**Overview of mean nearest-neighbour distance and density of states near the Fermi level in crystals that contain carbon**

This page collects the mean nearest-neighbour distance and density of states near the Fermi level of 12 crystals that contain carbon, as calculated with WC in SIESTA 5.4.2.

| crystal | mean nearest-neighbour distance (Å) | DOS within 0.2 eV of the Fermi level (states/eV per atom) |
|---|---|---|
| Ca2LaPC (P4mm) | 2.48 | 0.13 |
| HfC (rock salt) | 2.31 | 0.14 |
| ZrC (rock salt) | 2.34 | 0.15 |
| Si2Ge2SnC (Imm2) | 2.24 | 0.22 |
| ZrTa2WC4 (Cmmm) | 2.21 | 0.30 |
| LaC2 (I4/mmm) | 1.76 | 0.33 |
| TiWC2 (R-3m) | 2.16 | 0.34 |
| TiTaCN (P4/mmm) | 2.17 | 0.36 |
| TiNbCN (P4/mmm) | 2.17 | 0.38 |
| TiVC2 (R-3m) | 2.10 | 0.40 |
| NbVC2 (R-3m) | 2.13 | 0.44 |
| TiCrAlC (P-3m1) | 2.18 | 0.47 |

The mean nearest-neighbour distance and the density of states near the Fermi level run roughly against each other in this table, in that a larger mean nearest-neighbour distance usually comes with a lower density of states near the Fermi level. One exception is TiCrAlC against LaC2: TiCrAlC has the larger mean nearest-neighbour distance (2.18 Å against 1.76 Å), yet its density of states near the Fermi level is higher, at 0.47 states/eV per atom compared with 0.33 states/eV per atom. The mean density of states near the Fermi level is 0.39 states/eV per atom for the 5 crystals that contain titanium and 0.24 states/eV per atom for all the others.